The table lists maximum zone-centre phonon frequency without LO shift, formation energy, bulk modulus and shear modulus for 12 crystals that contain selenium. All values were calculated with SevenNet-0+D3(BJ) in SevenNet.

```
crystal    structure  max. phonon at Γ, no LO shift (cm⁻¹)  formation energy (eV/atom)  bulk modulus (GPa)  shear modulus (GPa)
Ga3InSe4          Cm                                 275.1                     −0.5492                  31                14.64
Al4TeSe2S       P3m1                                 471.8                     −0.6008                  31                14.88
Sn3Se4S2         P-1                                 256.5                     −0.4568                  32                14.18
HfSn3SeS7       P3m1                                 332.2                     −0.8066                  33                18.55
BaSeS             Cc                                 299.7                     −1.5144                  33                 6.93
BiSbTe2Se     P2_1/m                                 169.4                     −0.2459                  39                11.38
Sn3Se5S         P3m1                                 262.7                     −0.4341                  40                14.10
BiSbTeSe2       P2/m                                 173.6                     −0.2901                  44                14.21
Cd4TeSeS2       P3m1                                 271.2                     −0.5504                  50                10.98
Zn6Te5Se          C2                                 189.4                     −0.4353                  50                14.14
Zn4TeSe3        P3m1                                 219.0                     −0.5910                  60                18.76
Be4CdSe5       I-4m2                                 542.7                     −0.7093                  67                25.66
```

−0.2459 eV/atom for BiSbTe2Se is the highest formation energy listed. The lowest is −1.5144 eV/atom, for BaSeS. Mostly, the maximum zone-centre phonon frequency without LO shift is lower in crystals whose formation energy is higher. Against the trend, Ga3InSe4 has a higher formation energy than Zn4TeSe3, −0.5492 eV/atom against −0.5910 eV/atom, and a maximum zone-centre phonon frequency without LO shift that is higher, 275.1 cm⁻¹ against 219.0 cm⁻¹. Similar formation energy does not mean similar maximum zone-centre phonon frequency without LO shift. For Al4TeSe2S and Zn4TeSe3, the formation energy is −0.6008 eV/atom and −0.5910 eV/atom, the maximum zone-centre phonon frequency without LO shift 471.8 cm⁻¹ and 219.0 cm⁻¹.